Table of bulk modulus and volume per atom for crystals of three elements

This table gives the bulk modulus and volume per atom of 13 crystals of three elements as calculated with PET-OMat-S in UPET 0.3.1. Mean atomic masses were worked out from the formulas and do not depend on the method of calculation.

```
crystal             mean atomic mass (u)  bulk modulus (GPa)  volume per atom (Å³)
GaIn3Sb4 (R3m)                       113                38.4                 34.97
Ga5In3Sb8 (I-4m2)                    104                39.8                 32.44
Ga2InSb3 (P6_3mc)                    103                40.1                 32.24
MgCd3S4 (P-43m)                       61                53.8                 25.35
NiAuSb2 (P-3m1)                      125                92.3                 20.90
Ti6ZnNi (Pm-3)                        51               112.1                 15.60
InNi4Sb (P-6m2)                       79               144.2                 13.98
AlIn4N5 (C2/m)                        56               166.7                 12.18
Ru4Ge3C (R3)                          79               170.6                 13.79
Co6AsP (C2)                           57               184.3                 11.31
Mn2Co3Pt2 (I4/mmm)                    97               189.4                 12.22
VCo4Mo (C2/m)                         64               203.6                 11.73
TaW3N4 (P-3m1)                        99               353.2                 10.48
```

The bulk modulus spans from 38.4 GPa for GaIn3Sb4 to 353.2 GPa for TaW3N4. In most pairs of crystals, the one with the higher bulk modulus has the smaller volume per atom.

Compare Ru4Ge3C with AlIn4N5: although Ru4Ge3C has the higher bulk modulus, 170.6 GPa as opposed to 166.7 GPa, its volume per atom (13.79 Å³) is larger than that of AlIn4N5 (12.18 Å³). If only the 3 crystals that contain gallium are taken, the mean bulk modulus is 39.4 GPa. For the crystals that remain it is 167.0 GPa.